Formation energy and elastic constant C12 of crystals of space group I4/mmm that contain carbon

The table below lists the formation energy and elastic constant C12 of 10 crystals of space group I4/mmm that contain carbon, all calculated with SevenNet-l3i5 in SevenNet 0.13.0.

| crystal | formation energy (eV/atom) | C12 (GPa) |
|---|---|---|
| Ag2BC2 | 1.165 | 133.10 |
| Pt2BC2 | 0.949 | 219.11 |
| Pd2BC2 | 0.782 | 180.90 |
| Cd4CBr4 | -0.165 | 71.34 |
| LaCo2C2 | -0.222 | 83.85 |
| Cd4CCl4 | -0.340 | 69.90 |
| HfCr2CN2 | -0.524 | 249.22 |
| Cd4CF4 | -1.182 | 53.56 |
| Zr3C2N | -1.195 | 172.84 |
| Ti3C2N | -1.220 | 158.67 |

The elastic constant C12 and the formation energy do not seem to follow each other here in any clear way. Reading down the elastic constant C12 column, HfCr2CN2 has the highest value at 249.22 GPa, and Cd4CF4 has the lowest at 53.56 GPa.